# Crystals with the half-Heusler structure compared by minimum direct gap and effective electron mass

Here we compare 9 crystals with the half-Heusler structure by their minimum direct gap and effective electron mass. The values are not measured but calculated, with PBEsol in FLEUR MaX-R8.1. The crystal structures had been relaxed beforehand with another method, PBE.

| crystal | minimum direct gap (eV) | electron mass (mₑ) |
|---|---|---|
| HgHF | 1.238 | 0.229 |
| HfPtGe | 1.060 | 0.263 |
| KNaO | 1.888 | 0.351 |
| ZrSO | 1.496 | 0.452 |
| HfNiSi | 1.129 | 0.626 |
| HfPtSi | 2.099 | 1.032 |
| ZrPtGe | 1.718 | 1.109 |
| ZrCoAs | 1.928 | 2.402 |
| ZrCoP | 1.997 | 2.552 |

By and large, minimum direct gap and effective electron mass rise together in this table, with a larger minimum direct gap usually meaning a larger effective electron mass. The tendency has exceptions. One is KNaO, which has a larger minimum direct gap than HfNiSi (1.888 eV against 1.129 eV) but an effective electron mass of 0.351 mₑ, smaller than the 0.626 mₑ of HfNiSi. The comparison of HfPtSi with ZrCoAs provides a further case. For HfPtSi the minimum direct gap is 2.099 eV, which is larger than the 1.928 eV found for ZrCoAs, and yet the effective electron mass of HfPtSi, at 1.032 mₑ, is smaller than that of ZrCoAs, at 2.402 mₑ.